Computed density, lattice parameter a and formation energy of crystals of space group P3m1 that contain selenium

Here we have 6 crystals of space group P3m1 that contain selenium. Their density, lattice parameter a and formation energy were computed with PBE+D4, using VASP 6.6.1.

```
crystal      density (g/cm³)   a (Å)  formation energy (eV/atom)
Ga3InSe4                 5.2  3.8205                      -0.507
Sb6Te5Se                 6.6  4.2573                      -0.132
BiSb5Te5Se               6.9  4.2778                      -0.134
Bi2Sb4Te5Se              7.2  4.3006                      -0.156
Bi5SbTe5Se               8.0  4.3640                      -0.205
Bi6Te5Se                 8.3  4.3867                      -0.227
```

The largest lattice parameter a in the table belongs to Bi6Te5Se (4.3867 Å), the smallest to Ga3InSe4 (3.8205 Å). Sorted by density, the crystals stand in exactly the same order as sorted by lattice parameter a, without a single exception.